Computed minimum optical phonon frequency and density for crystals that contain phosphorus

Listed below are 8 crystals that contain phosphorus together with their minimum optical phonon frequency and density. These quantities were computed at the PET-OMAD-S level, and UPET was used for all calculations.

```
crystal    structure  min. optical phonon at Γ (cm⁻¹)  density (g/cm³)
Cu2PbAsP        P4mm                            49.86            7.213
CaNi2P2       I4/mmm                           127.03            5.267
GaSb2AsP2      I-4m2                           −28.94            4.875
Ga2B2PN3        Amm2                           −63.23            4.806
GaIn5P6         P31m                            53.27            4.694
YGaSbP          Pmm2                            32.10            4.478
YZn3As2P       P-6m2                            28.90            4.369
Al2GaP2N        Imm2                           130.63            3.306
```

The lowest minimum optical phonon frequency is obtained for Ga2B2PN3, with −63.23 cm⁻¹, and the highest for Al2GaP2N, with 130.63 cm⁻¹. When the minimum optical phonon frequency is compared with the density, no clear pattern emerges.

The phonon frequencies are given in the table, with imaginary frequencies shown as negative values. The appearance of an imaginary frequency indicates that the structure is not stable in this form.